The table lists density, formation energy and bulk modulus for 14 crystals of space group Pm-3m, all calculated with r2SCAN in VASP 6.6.1.

| crystal | density (g/cm³) | formation energy (eV/atom) | bulk modulus (GPa) |
|---|---|---|---|
| Ca3CdF8 | 4.0 | −3.82 | 96.35 |
| Y3AlP4 | 4.0 | −1.35 | 87.69 |
| Sc3GaO | 4.5 | −1.66 | 112.65 |
| Ti4C3N | 5.0 | −1.30 | 276.15 |
| CaSn3Se4 | 5.5 | −0.89 | 53.02 |
| TiCr3N4 | 5.9 | −1.09 | 274.77 |
| Ni3IrSi8 | 6.1 | −0.42 | 177.01 |
| Sc3TlC | 6.2 | −0.79 | 104.47 |
| Ga3InAs4 | 6.5 | −0.03 | 80.06 |
| GaIn3As4 | 6.7 | −0.10 | 74.73 |
| SnPb3Te4 | 7.6 | −0.44 | 43.10 |
| NiIr3Si8 | 8.1 | −0.51 | 192.72 |
| TaMo3C4 | 10.1 | −0.10 | 346.36 |
| HfAg3C | 10.5 | 0.97 | 136.29 |

For the 4 crystals that contain carbon, the mean density comes to 8.0 g/cm³. The other crystals give a mean of 5.9 g/cm³. In most cases, the density is higher where the formation energy is higher. Compare Ga3InAs4 with NiIr3Si8: Ga3InAs4 has the higher formation energy, −0.03 eV/atom against −0.51 eV/atom, and still its density (6.5 g/cm³) is lower than that of NiIr3Si8 (8.1 g/cm³).